# Results for crystals that contain aluminium: minimum direct gap and effective hole mass

Here we have 9 crystals that contain aluminium. Their minimum direct gap and effective hole mass were computed with WC, using Elk. Before these calculations, the crystal structures were relaxed with a different method, PBEsol. The mean atomic mass simply comes from the formula and is not an output of the calculations. Keep in mind that some of these crystals exist only on paper, and calculations like these cannot show whether all of them can be made.

| crystal | minimum direct gap (eV) | mean atomic mass (u) | hole mass (mₑ) |
|---|---|---|---|
| ScAlGaN3 (P3m1) | 1.977 | 30.6 | 0.68 |
| AlB3N4 (P-43m) | 3.492 | 14.4 | 0.66 |
| YAlN2 (R-3m) | 2.028 | 36.0 | 0.45 |
| Al2AsP (P3m1) | 1.871 | 40.0 | 0.33 |
| Al3AsP2 (P3m1) | 2.360 | 36.3 | 0.31 |
| AlAs (zinc blende) | 1.853 | 51.0 | 0.23 |
| AlGa2AsP2 (P3m1) | 1.379 | 50.5 | 0.22 |
| AlBAs2 (P-4m2) | 0.585 | 46.9 | 0.22 |
| AlInAsP (Pmm2) | 0.997 | 61.9 | 0.17 |

The largest effective hole mass in the table belongs to ScAlGaN3 (0.68 mₑ), the smallest to AlInAsP (0.17 mₑ). On the whole, a crystal with a higher mean atomic mass usually has a smaller effective hole mass. The tendency does not hold for AlAs and AlBAs2. The mean atomic mass is 51.0 u for AlAs and 46.9 u for AlBAs2, while the effective hole mass is 0.23 mₑ and 0.22 mₑ respectively, so the effective hole mass of AlAs is larger. Among the crystals that contain nitrogen, 3 in number, the mean effective hole mass is 0.60 mₑ. For the other crystals it is 0.25 mₑ.